Here we give the ionisation energy, minimum direct gap and electron affinity of 11 films with (100) faces. The values come from HSE06@PBE calculations in GPAW. The crystal structures were relaxed beforehand with PBEsol.

<table>
<tr><th>crystal</th><th>crystal structure</th><th>film</th><th>ionisation energy (eV)</th><th>minimum direct gap (eV)</th><th>electron affinity (eV)</th></tr>
<tr><td>TeSe5(100)</td><td>C2</td><td>21.1 Å</td><td>5.737</td><td>1.03</td><td>4.8</td></tr>
<tr><td>GePbSeS(100)</td><td>Pmn2_1</td><td>8.0 Å</td><td>5.021</td><td>1.38</td><td>3.6</td></tr>
<tr><td>AlGaS3(100)</td><td>C2/m</td><td>22.7 Å</td><td>6.853</td><td>1.85</td><td>5.0</td></tr>
<tr><td>In2O3(100)</td><td>Pbcn</td><td>16.0 Å</td><td>6.944</td><td>2.18</td><td>4.8</td></tr>
<tr><td>Mg2HgTe2Se(100)</td><td>Imm2</td><td>9.0 Å</td><td>5.909</td><td>2.24</td><td>3.7</td></tr>
<tr><td>ZnCd2SeS2(100)</td><td>I-4m2</td><td>8.1 Å</td><td>6.325</td><td>2.44</td><td>3.9</td></tr>
<tr><td>LiGaSeS(100)</td><td>Pmn2_1</td><td>5.8 Å</td><td>6.549</td><td>3.02</td><td>3.7</td></tr>
<tr><td>Mg3Se2S(100)</td><td>I-4m2</td><td>8.3 Å</td><td>6.920</td><td>3.82</td><td>3.1</td></tr>
<tr><td>RbGeCl3(100)</td><td>P2_1/m</td><td>16.4 Å</td><td>6.464</td><td>4.72</td><td>1.8</td></tr>
<tr><td>ZrGeO4(100)</td><td>C2/m</td><td>11.2 Å</td><td>8.098</td><td>5.50</td><td>2.8</td></tr>
<tr><td>NbGaO4(100)</td><td>C2/m</td><td>6.0 Å</td><td>8.752</td><td>5.72</td><td>3.1</td></tr>
</table>

The electron affinity is largest for AlGaS3(100) (5.0 eV) and smallest for RbGeCl3(100) (1.8 eV). Crystals with a larger minimum direct gap mostly have a smaller electron affinity. There are exceptions. Compare ZnCd2SeS2(100) and GePbSeS(100): minimum direct gap 2.44 eV and 1.38 eV, electron affinity 3.9 eV and 3.6 eV. Here the crystal with the larger minimum direct gap has the larger electron affinity, against the trend. The same happens with NbGaO4(100) and RbGeCl3(100). Here NbGaO4(100) has the larger minimum direct gap (5.72 eV, while RbGeCl3(100) has 4.72 eV). Still, NbGaO4(100) has the larger electron affinity: 3.1 eV against 1.8 eV. The electron affinity averages 2.7 eV over the 3 crystals that contain germanium. Over the other crystals it averages 4.0 eV.